**Calculated formation energy and Fermi velocity for crystals of space group Pmmm**

This table covers 15 crystals of space group Pmmm. The columns give formation energy and Fermi velocity, calculated with PBEsol using GPAW.

\begin{tabular}{lrr}
\hline
crystal & formation energy (eV/atom) & mean Fermi velocity (×10⁵ m/s) \\
\hline
NiPtIrRu & 0.10 & 2.9 \\
CdCu3 & 0.04 & 10.6 \\
MnCoNi2 & 0.01 & 2.1 \\
CoNiPt2 & -0.08 & 3.2 \\
VWSi2 & -0.15 & 5.1 \\
FeNiPt2 & -0.17 & 3.1 \\
Ta2AlGa & -0.18 & 5.7 \\
Ta2SiGe & -0.21 & 7.4 \\
ZrWSi2 & -0.22 & 5.4 \\
V2SiGe & -0.26 & 4.0 \\
TiTaAlRu & -0.35 & 3.8 \\
AlCuAgPt & -0.37 & 6.9 \\
Ti2AlGa & -0.46 & 3.3 \\
AlFePtRh & -0.53 & 2.8 \\
ZrHfSi2 & -0.59 & 4.4 \\
\hline
\end{tabular}

The formation energy ranges from -0.59 eV/atom for ZrHfSi2 to 0.10 eV/atom for NiPtIrRu. In these data, the Fermi velocity does not follow the formation energy in any clear way.